The table below lists the minimum direct gap, volume per atom and formation energy of 8 crystals that contain thallium. All values were calculated with LDA in CP2K 2026.2.

| crystal | structure | minimum direct gap (eV) | volume per atom (Å³) | formation energy (eV/atom) |
|---|---|---|---|---|
| Tl3BiSe3 | R3m | 0.55 | 28.614 | −0.27 |
| Tl3SbSe3 | R3m | 0.69 | 28.171 | −0.27 |
| GaInTl2Se4 | I-42m | 0.16 | 25.491 | −0.51 |
| GaTlS2 | P3m1 | 0.17 | 22.985 | −0.45 |
| NaTlS2 | R-3m | 0.83 | 21.338 | −0.67 |
| RbTlO2 | R-3m | 1.08 | 16.277 | −1.21 |
| KTlO2 | R-3m | 1.16 | 15.151 | −1.28 |
| NaTlO2 | R-3m | 0.76 | 13.022 | −1.28 |

As a rule, crystals with a larger volume per atom also have a higher formation energy, though the tendency is not strict. One exception is GaInTl2Se4. Its volume per atom is larger than that of GaTlS2 (25.491 Å³ against 22.985 Å³), yet its formation energy is lower (−0.51 eV/atom against −0.45 eV/atom). Of the crystals listed, 3 contain oxygen. Their mean volume per atom is 14.817 Å³, while that of the others is 25.320 Å³.